A table of band gaps for crystals that contain sulfur

Here are the band gaps I calculated for 8 crystals that contain sulfur, using PBE as implemented in ABINIT. The geometries come from an earlier relaxation with PBEsol, not from these calculations. The mean atomic mass follows from the formula of each crystal and is not one of the calculated results.

| crystal | structure | mean atomic mass (u) | band gap (eV) |
|---|---|---|---|
| Au8SO3 | P-42m | 138 | 0.415 |
| Cs4Au6S5 | P31m | 125 | 2.308 |
| Cs2TaAgS4 | Fddd | 85 | 2.583 |
| WS2 | Pnma | 83 | 0.000 |
| Zn2SeS | P-4m2 | 60 | 1.675 |
| LiScNbS4 | P2/m | 39 | 0.000 |
| CaS3 | Pmm2 | 34 | 0.000 |
| Be5SeS4 | I-4m2 | 25 | 2.811 |

As far as this table goes, the band gap shows no clear dependence on the mean atomic mass.